Crystals of space group Pm that contain sulfur: calculated band gap, volume per atom and lattice parameter c

Using PBE+D3(BJ) as implemented in SIESTA, we computed the band gap, volume per atom and lattice parameter c of 7 crystals of space group Pm that contain sulfur. The table below summarizes these values.

```
crystal     band gap (eV)  volume per atom (Å³)   c (Å)
ZnHg5S6             0.000                24.860  10.129
CdHg5S6             0.000                26.025  10.261
Hg5PbS6             0.796                26.554  10.660
Zn5CdHg2S8          1.232                21.401  12.778
Zn5Cd2HgS8          1.464                21.358  12.780
Zn5Cd3S8            1.848                21.312  12.785
Zn5Hg3S8            1.048                21.447  12.789
```

Of all the entries, Zn5Hg3S8 reaches the largest lattice parameter c, 12.789 Å, whereas ZnHg5S6 shows the smallest, 10.129 Å. Crystals with a larger lattice parameter c tend to have a larger band gap as well. Compare Zn5Hg3S8 with Zn5Cd2HgS8. The lattice parameter c is larger for Zn5Hg3S8 (12.789 Å against 12.780 Å), but the band gap of Zn5Hg3S8 is smaller (1.048 eV against 1.464 eV). With an almost equal lattice parameter c, 12.785 Å for Zn5Cd3S8 and 12.789 Å for Zn5Hg3S8, the two crystals still differ clearly in their band gap: 1.848 eV against 1.048 eV.